Maximum atomic spin moment and volume per atom across crystals that contain manganese

I ran PBEsol calculations in VASP for 18 crystals that contain manganese, and the table collects the resulting maximum atomic spin moment and volume per atom.

```
crystal             max. spin moment of an atom (μB)  volume per atom (Å³)
Li7Mn4IrO12 (C2)                                 3.5                  8.63
MnSiN2 (P3m1)                                    1.9                  9.46
Mn2Co3Ni3 (P-4m2)                                2.6                 10.45
LiMn4O8 (R-3m)                                   2.6                 10.51
Mn3CuN (P-4m2)                                   2.5                 10.57
MnFeNi6 (Pmm2)                                   2.9                 10.69
MnCo2 (Fmmm)                                     1.8                 10.70
CaMnZnO4 (I4mm)                                  2.5                 10.73
Mn3InAuO8 (Cm)                                   2.8                 11.04
V2MnFe (P4/mmm)                                  0.7                 11.38
TaMnC (I-4m2)                                    2.2                 11.92
MnIr3 (Cu3Au type)                               2.3                 13.45
ZrHfMn4 (P6_3mc)                                 0.8                 13.64
MnCo2Pt5 (Cmmm)                                  3.5                 13.77
MnAg2F4 (I4/mmm)                                 4.3                 14.45
MnW3 (Fm-3m)                                     0.8                 14.53
Hf2MnAs2 (Cm)                                    2.4                 17.12
Y2Mn2Se7 (Fd-3m)                                 3.1                 22.62
```

I could not see any consistent connection between the maximum atomic spin moments and the volumes per atom in this set.